Calculated effective hole mass, volume per atom, effective electron mass and minimum direct gap for crystals of space group P3m1

The values in the following table are the effective hole mass, volume per atom, effective electron mass and minimum direct gap of 7 crystals of space group P3m1. I obtained them from PBE calculations carried out in Quantum ESPRESSO 7.5.

\begin{tabular}{lrrrr}
\hline
crystal & hole mass (mₑ) & volume per atom (Å³) & electron mass (mₑ) & minimum direct gap (eV) \\
\hline
B3BiSbAs & 0.2 & 17.708 & 0.17 & 0.41 \\
ZnCdHgS3 & 0.2 & 24.317 & 0.07 & 0.46 \\
Y2GaN3 & 2.4 & 16.190 & 0.20 & 0.94 \\
MgZn2HgS4 & 0.4 & 22.510 & 0.15 & 0.97 \\
YGa5N6 & 0.6 & 12.774 & 0.17 & 1.54 \\
ScGa5N6 & 0.5 & 12.234 & 0.19 & 1.89 \\
ZrHfSnO6 & 1.0 & 11.164 & 0.68 & 3.02 \\
\hline
\end{tabular}

- The largest volume per atom in the table belongs to ZnCdHgS3 (24.317 Å³), the smallest to ZrHfSnO6 (11.164 Å³).
- A larger volume per atom mostly goes with a smaller effective electron mass in this table.
- The effective electron mass of Y2GaN3 is larger than that of YGa5N6 (0.20 mₑ against 0.17 mₑ), even though Y2GaN3 has the larger volume per atom (16.190 Å³ against 12.774 Å³).